This data set lists the minimum optical phonon frequency, elastic constant C12, mean nearest-neighbour distance and elastic constant C33 of 6 crystals of space group P-6m2, all calculated with PET-MAD-S 1.6 in UPET.

| crystal | min. optical phonon at Γ (cm⁻¹) | C12 (GPa) | mean nearest-neighbour distance (Å) | C33 (GPa) |
|---|---|---|---|---|
| SnPF | −120.06 | 108.1 | 2.5900 | 111.1 |
| KSnPBr2 | −213.54 | 26.3 | 2.7782 | 67.8 |
| La2HfS2N2 | 28.50 | 99.2 | 2.4850 | 280.6 |
| KSr2AsCl2 | 53.29 | 23.8 | 3.1316 | 55.1 |
| LaPtSb | 34.68 | 114.1 | 2.8854 | 100.0 |
| Li4InGe | −100.44 | 21.9 | 2.6411 | 82.7 |

A larger mean nearest-neighbour distance mostly goes together with a lower elastic constant C33 in this set, with some exceptions. One departure from this trend is LaPtSb: its mean nearest-neighbour distance of 2.8854 Å is larger than that of KSnPBr2 (2.7782 Å), yet its elastic constant C33, 100.0 GPa, is higher than the 67.8 GPa of KSnPBr2. Among the crystals listed, the largest mean nearest-neighbour distance belongs to KSr2AsCl2 (3.1316 Å) and the smallest mean nearest-neighbour distance to La2HfS2N2 (2.4850 Å). In the phonon tables, a negative frequency stands for an imaginary one, and its presence means that the structure is not stable in the form given. It should be kept in mind that calculations like these cannot tell whether all of the crystals can be made, and some of them have so far existed only on paper.